### Distance to the site's neighbours and change in volume per atom of point defects in crystals that contain germanium, calculated values

The table lists the distance to the site's neighbours and change in volume per atom of 9 point defects in crystals that contain germanium, calculated with PET-MAD-S 1.6 in UPET.

```
crystal	crystal structure	defect	mean distance to neighbours (Å)	change in volume (%)
Si2GeSn	P3m1	12.5% Bi	2.6855	0.93
SrLi2GeS4	I-42m	Ga-doped, +0.8% biaxial strain in the (001) plane, cell of 32 atoms	2.2594	0.11
Si3Ge7	R3m	P-doped, cell of 40 atoms	2.4410	-0.01
Si3GeSn4	R3m	25% In, +1% biaxial strain in the (0001) plane	2.8210	1.47
SiGe2Sn	Pmm2	12.5% P	2.5388	0.12
YAl2Ge2	P-3m1	Si-doped, cell of 30 atoms	2.5108	-0.32
RhGe	P2_13	Sb-doped, cell of 32 atoms	2.9216	1.42
LiPd2Ge	Heusler	12.5% Al	2.6032	-0.28
Cd4SiGeO8	P3m1	12.5% F	1.6492	3.38
```

Among the crystals listed, Cd4SiGeO8 with 12.5% F has the largest change in volume per atom (3.38 %) and Si-doped YAl2Ge2 the smallest (-0.32 %). No clear relation between distance to the site's neighbours and change in volume per atom is evident in this table.